The table below lists the formation energy and Poisson's ratio of 15 crystals that contain sulfur, all calculated with PBEsol in the unnamed code.

```
crystal,structure,formation energy (eV/atom),Poisson's ratio
Cd6Se5S,R3,-0.58,0.3687
Cd3SeS2,Imm2,-0.62,0.3678
CdCu2SnSe3S,Cm,-0.36,0.3464
Ba2MgS3,P-3m1,-1.83,0.3127
Zn2In2Se3S,P4/mmm,-0.43,0.2985
Ge3SnS8,C2,-0.34,0.2434
Zn2Cd4TeS5,C2,-0.62,0.3471
Cd6Se5S,P3m1,-0.58,0.3688
FeSO4F,C2/c,-1.50,0.2137
Zn3Ga3SbAs2S3,Cm,-0.47,0.2705
Sn2PbSe2S,P3m1,-0.48,0.2625
In4SeS3,Pm-3m,-0.44,0.3914
Zn3BeS4,P-43m,-0.88,0.2915
Pb8Te4SeS3,R-3m,-0.45,0.2620
AlIn3S6,R3,-0.71,0.3390
```

Knowing the Poisson's ratio of a crystal here tells you little about its formation energy. The mean formation energy is -0.49 eV/atom among the 8 crystals that contain selenium, compared with -0.91 eV/atom among the rest. No crystal here goes above the formation energy of Ge3SnS8, which is -0.34 eV/atom, or below that of Ba2MgS3, which is -1.83 eV/atom.